# Computed density of states near the Fermi level, formation energy and maximum atomic spin moment of selected crystals that contain iron

We report calculated density of states near the Fermi level, formation energy and maximum atomic spin moment for 10 crystals that contain iron. Calculations used PBE in GPAW.

| crystal | structure | DOS within 0.2 eV of the Fermi level (states/eV per atom) | formation energy (eV/atom) | max. spin moment of an atom (μB) |
|---|---|---|---|---|
| Cr3In2Fe3 | P-6m2 | 0.72 | 0.267 | 2.037 |
| CdFe3Sn | R3m | 0.93 | 0.146 | 2.239 |
| FeNiAu2 | P4/mmm | 0.74 | 0.126 | 2.912 |
| Fe6NiCu | P4/mmm | 0.91 | 0.077 | 2.609 |
| ZnFe6Ge | P2/m | 0.67 | 0.051 | 2.490 |
| FeNiIr2 | P4/mmm | 1.32 | -0.005 | 1.996 |
| Ga2FeCo | Pmc2_1 | 0.82 | -0.097 | 2.086 |
| FeCoSiGe | P4mm | 0.51 | -0.194 | 0.553 |
| FeNi3Si2 | P-3m1 | 0.57 | -0.424 | 0.994 |
| ZrFeP | P-62m | 0.51 | -1.040 | 1.239 |

Crystals with a higher formation energy tend to have a larger maximum atomic spin moment. Cr3In2Fe3 deviates from this trend: its formation energy (0.267 eV/atom) exceeds that of Fe6NiCu (0.077 eV/atom), yet its maximum atomic spin moment (2.037 μB) is smaller than that of Fe6NiCu (2.609 μB). A second exception is FeCoSiGe against ZrFeP: the formation energy of FeCoSiGe is higher (-0.194 eV/atom against -1.040 eV/atom), yet its maximum atomic spin moment is smaller (0.553 μB against 1.239 μB).